Below are maximum shift of a host atom and outward shift of the neighbours for 13 point defects in crystals that contain indium. All numbers come from PBEsol calculations run in GPAW.

| crystal | crystal structure | defect | max. shift of a host atom (Å) | mean outward shift of neighbours (Å) |
|---|---|---|---|---|
| GaIn2Se4 | – | Se vacancy (next to 1 Ga), sheet, cell of 27 atoms | 1.4 | -0.5 |
| Al5InAs6 | Cm | As vacancy (site 2 of 6), cell of 23 atoms | 1.0 | -0.1 |
| Al3Ga2InAs6 | Pm | As vacancy (site 3 of 6), cell of 23 atoms | 0.8 | -0.2 |
| Al3InP4 | P-43m | P vacancy, cell of 31 atoms | 0.8 | -0.2 |
| In3AsP2 | P3m1 | P vacancy (site 1 of 2), cell of 23 atoms | 0.7 | -0.2 |
| AlIn2As3 | I-4m2 | As vacancy (next to 4 In), cell of 29 atoms | 0.5 | -0.4 |
| GaInSeS | – | Se vacancy, sheet, cell of 35 atoms | 0.3 | -0.3 |
| In2CdO4 | spinel | In vacancy, cell of 27 atoms | 0.3 | 0.2 |
| InN | rock salt | In vacancy, cell of 31 atoms | 0.2 | 0.2 |
| In2TeSe | R-3m | In vacancy, cell of 27 atoms | 0.1 | 0.0 |
| Ga3In4As7 | C2 | Ga-on-As antisite (next to 1 Ga and 3 In), cell of 28 atoms | 0.1 | 0.0 |
| AlInAsP | Cc | As-on-P antisite, cell of 32 atoms | 0.1 | 0.1 |
| Cs2InAgBr6 | Fm-3m | Ag-on-In antisite, cell of 40 atoms | 0.1 | 0.1 |

Sorting by maximum shift of a host atom puts the crystals roughly, but not strictly, in order of falling outward shift of the neighbours. Compare the As vacancy in Al5InAs6 with the As vacancy in AlIn2As3. The maximum shift of a host atom of the As vacancy in Al5InAs6 is 1.0 Å, that of the As vacancy in AlIn2As3 0.5 Å, and yet the outward shift of the neighbours of the As vacancy in Al5InAs6 (-0.1 Å) is larger than that of the As vacancy in AlIn2As3 (-0.4 Å). Here too the tendency breaks down. With 0.3 Å, the In vacancy in In2CdO4 has a larger maximum shift of a host atom than the In vacancy in In2TeSe (0.1 Å). Its outward shift of the neighbours of 0.2 Å is nonetheless larger than the 0.0 Å found for the In vacancy in In2TeSe. The 3 crystals that contain selenium have a mean outward shift of the neighbours of -0.3 Å. The others average -0.1 Å.